Below you'll find the mean nearest-neighbour distance, lattice parameter c and density of 9 crystals of space group R3. Everything was calculated in LAMMPS 22 Jul 2025 at the Stillinger-Weber level.

\begin{tabular}{lrrr}
\hline
crystal & mean nearest-neighbour distance (Å) & c (Å) & density (g/cm³) \\
\hline
Cd6TeSe5 & 2.634 & 21.2011 & 5.8 \\
Hg6Se5S & 2.593 & 20.9390 & 8.2 \\
Cd3Se2S & 2.565 & 20.7133 & 5.5 \\
ZnCd5Te6 & 2.738 & 22.2174 & 5.8 \\
Zn3Se2S & 2.397 & 19.4046 & 4.9 \\
Hg3SeS2 & 2.551 & 20.5546 & 7.9 \\
Zn6TeSe5 & 2.476 & 19.9315 & 5.3 \\
Cd6Se5S & 2.582 & 20.8320 & 5.6 \\
Zn2CdS3 & 2.376 & 19.1545 & 4.4 \\
\hline
\end{tabular}

The largest mean nearest-neighbour distance in the table belongs to ZnCd5Te6, at 2.738 Å, and the smallest to Zn2CdS3, at 2.376 Å. The order by mean nearest-neighbour distance matches the order by lattice parameter c all the way through.